**The maximum atomic spin moments of crystals that contain oxygen as calculated**

This table holds calculated maximum atomic spin moments for 10 crystals that contain oxygen. I ran the calculations in VASP at the optB88-vdW+U level. For the structures I relied on a prior relaxation with PBEsol. No calculation was needed for the mean atomic mass, since the formula fixes it.

<table>
<tr><th>crystal</th><th>structure</th><th>max. spin moment of an atom (μB)</th><th>mean atomic mass (u)</th></tr>
<tr><td>MnFeC2O6</td><td>R-3</td><td>4.618</td><td>23.1</td></tr>
<tr><td>Gd2SbO2</td><td>I4/mmm</td><td>6.843</td><td>93.7</td></tr>
<tr><td>GdScO3</td><td>Pnma</td><td>6.840</td><td>50.0</td></tr>
<tr><td>MnCdC2O6</td><td>R-3</td><td>4.627</td><td>28.7</td></tr>
<tr><td>Cd5CuO6</td><td>P31m</td><td>0.744</td><td>60.1</td></tr>
<tr><td>GdYSc2O6</td><td>Pmn2_1</td><td>6.840</td><td>43.2</td></tr>
<tr><td>MgMnC2O6</td><td>R-3</td><td>4.634</td><td>19.9</td></tr>
<tr><td>MnCoC2O6</td><td>R-3</td><td>4.591</td><td>23.4</td></tr>
<tr><td>Pr2SeO2</td><td>P-3m1</td><td>1.926</td><td>78.6</td></tr>
<tr><td>MnNiC2O6</td><td>R-3</td><td>4.619</td><td>23.4</td></tr>
</table>

Of the crystals listed, Gd2SbO2 has the largest maximum atomic spin moment (6.843 μB) and Cd5CuO6 the smallest maximum atomic spin moment (0.744 μB). In these data the mean atomic mass shows no clear dependence on the maximum atomic spin moment.